# Crystals that contain oxygen: maximum atomic spin moment and density of states near the Fermi level

I used VASP 6.6.1 with PBEsol to calculate the maximum atomic spin moment and density of states near the Fermi level of 9 crystals that contain oxygen, and the table lists the results.

| crystal | structure | max. spin moment of an atom (μB) | DOS within 0.2 eV of the Fermi level (states/eV per atom) |
|---|---|---|---|
| Ba2CrNiO6 | P4/mmm | 0.7 | 0.644 |
| La2CoGeO6 | P4/mmm | 1.4 | 0.272 |
| NbMnB2O6 | R-3 | 4.4 | 0.357 |
| La2HfNiO6 | P4/mmm | 0.5 | 0.170 |
| Cu2SiSnO6 | R3 | 0.7 | 0.607 |
| La2MnCoO6 | R-3 | 2.8 | 0.548 |
| RbV2BiO6 | I-42m | 0.3 | 0.400 |
| Sr2ZrRuO6 | Amm2 | 0.5 | 0.416 |
| Ba2MnCu2Se2O2 | I4/mmm | 3.8 | 0.313 |

Across this set, the density of states near the Fermi level gives no reliable indication of the maximum atomic spin moment.